Maximum atomic spin moment and volume per atom of crystals that contain tantalum

Here are 15 crystals that contain tantalum, and for each one we've got the maximum atomic spin moment and volume per atom, computed with PBE using VASP.

\begin{tabular}{lrrr}
\hline
crystal & structure & max. spin moment of an atom (μB) & volume per atom (Å³) \\
\hline
TaV2MoSe6 & R3 & 1.7 & 20.03 \\
Zr3TaFe2B & Fd-3m & 1.4 & 16.72 \\
TaNbMnMo3 & R3m & 1.7 & 16.31 \\
Ta2V3Cu & P6\_3/mmc & 0.0 & 14.81 \\
Ta6Ga16Ni6Pd & Fm-3m & 0.0 & 14.69 \\
Ta3Ga2CoC & Fd-3m & 0.0 & 13.89 \\
Ta6V3Ni3C2 & Imm2 & 0.0 & 13.70 \\
Ta2V2Ni2C & I-4m2 & 0.0 & 12.90 \\
TaCo2 & cubic Laves & 0.3 & 12.64 \\
TaCo6W & P-6m2 & 0.4 & 11.71 \\
TaFeO4 & P2\_1/c & 3.8 & 11.39 \\
TaNb6Co6C8 & P6/m & 0.0 & 11.33 \\
TaCrO4 & Cmmm & 2.8 & 11.09 \\
Ta7Fe6B8 & P6/m & 1.0 & 10.79 \\
Ta6Be15Ni8 & Fm-3m & 0.0 & 10.49 \\
\hline
\end{tabular}

The range of volume per atom runs from 10.49 Å³ for Ta6Be15Ni8 up to 20.03 Å³ for TaV2MoSe6. Between maximum atomic spin moment and volume per atom there's no clear relation in this table. The 4 crystals that contain vanadium have a mean volume per atom of 15.36 Å³, the rest 12.82 Å³.